**Computed formation energy and net spin moment per atom for selected crystals that contain tungsten**

We calculated the formation energy and net spin moment per atom for 6 crystals that contain tungsten with PBE in Quantum ESPRESSO. The results are given in the table. The mean atomic mass in the table was not a result of the calculations but followed directly from the formula.

| crystal | mean atomic mass (u) | formation energy (eV/atom) | net moment per atom (μB) |
|---|---|---|---|
| Ta3CoW2Mo3 (R3) | 140 | 0.02 | 0.18 |
| Ta4Co2WMo (P4/mmm) | 140 | -0.10 | 0.25 |
| Hf3Fe8W (P3m1) | 97 | -0.21 | 1.03 |
| Ti2W2C3N (Fmm2) | 64 | -0.33 | 0.07 |
| NiWO4 (P2/c) | 51 | -1.64 | 0.33 |
| VWO4 (Pc) | 50 | -2.00 | 0.17 |

On the whole, the formation energy was higher where the mean atomic mass was higher. At one end of the range stood Ta3CoW2Mo3, with a formation energy of 0.02 eV/atom, the highest formation energy in the table. At the other end stood VWO4, with -2.00 eV/atom.